Sheets that contain magnesium: electron affinity, ionisation energy and band gap

The calculations used r2SCAN in VASP and cover 7 sheets that contain magnesium. For each, the table gives the electron affinity, ionisation energy and band gap. The geometries come from an earlier relaxation with PBE+D3(BJ).

```
crystal           form  electron affinity (eV)  ionisation energy (eV)  band gap (eV)
MgAl2H8       3 layers                     2.9                    8.12            5.2
MgIn2Se4  single layer                     4.3                    5.60            1.3
Mg2H2O3       3 layers                     0.5                    4.02            3.5
MgCdCl4   single layer                     3.4                    8.30            4.9
MgGeBr6       2 layers                     5.6                    7.43            1.8
MgIBr     single layer                     2.2                    6.46            4.3
MgCl2         2 layers                     1.8                    8.59            6.8
```

Of all crystals listed, MgCl2 has the highest ionisation energy (8.59 eV), while Mg2H2O3 has the lowest ionisation energy (4.02 eV). On the whole, the band gap and the ionisation energy rise together, with a larger band gap mostly matching a higher ionisation energy. MgAl2H8 and MgCdCl4 run against this tendency. MgAl2H8 has the larger band gap of the two (5.2 eV against 4.9 eV), yet its ionisation energy is lower (8.12 eV against 8.30 eV).